We report here the band gap and effective hole mass of 7 crystals that contain chlorine, as calculated at the PBEsol+D3(BJ) level in GPAW 26.7.0. The crystal structures used in these calculations had previously been relaxed with PBE.

| crystal | band gap (eV) | hole mass (mₑ) |
|---|---|---|
| SrMgCl4 (Cmc2_1) | 4.648 | 2.77 |
| Na2Pb2I3Cl3 (P-4m2) | 1.884 | 0.64 |
| Ag2ICl (R-3m) | 0.470 | 0.43 |
| KBe2BCl2O3 (R32) | 5.524 | 2.07 |
| Cs2Pb2Cl5F (Amm2) | 2.341 | 0.29 |
| CsPbCl2F (Cmmm) | 2.233 | 0.26 |
| Na4BrCl3 (I4/mmm) | 4.521 | 1.78 |

Values of the band gap range from 0.470 eV for Ag2ICl to 5.524 eV for KBe2BCl2O3. In general, the band gap tends to be larger where the effective hole mass is larger. The comparison of Na2Pb2I3Cl3 with Cs2Pb2Cl5F runs counter to this trend. Although Na2Pb2I3Cl3 has the larger effective hole mass of the two (0.64 mₑ against 0.29 mₑ), its band gap is smaller (1.884 eV against 2.341 eV). Crystals that contain lead, of which there are 3, show a mean band gap of 2.153 eV, against 3.791 eV for the rest of the table.